Crystals that contain oxygen: minimum direct gaps

GPAW calculations with r2SCAN give the minimum direct gaps of the 8 crystals that contain oxygen listed here. Geometries come from an earlier relaxation with PBE. The column of mean atomic mass follows directly from each formula.

```
crystal,mean atomic mass (u),minimum direct gap (eV)
Na2WO4 (spinel),42.0,5.471
LaYAl2O6 (Imm2),37.8,4.716
LuScO3 (P3m1),53.6,4.335
Li2NbSbO6 (R3),32.5,3.489
Ba3Ti2SnO9 (Amm2),51.4,2.831
ZrTiO4 (P-4m2),33.8,2.811
TiAl2PbO6 (R32),40.5,1.397
YCoO3 (cubic perovskite),39.2,0.494
```

Mean atomic mass and minimum direct gap show no clear relation in this table. Na2WO4 has the largest minimum direct gap (5.471 eV), YCoO3 the smallest (0.494 eV).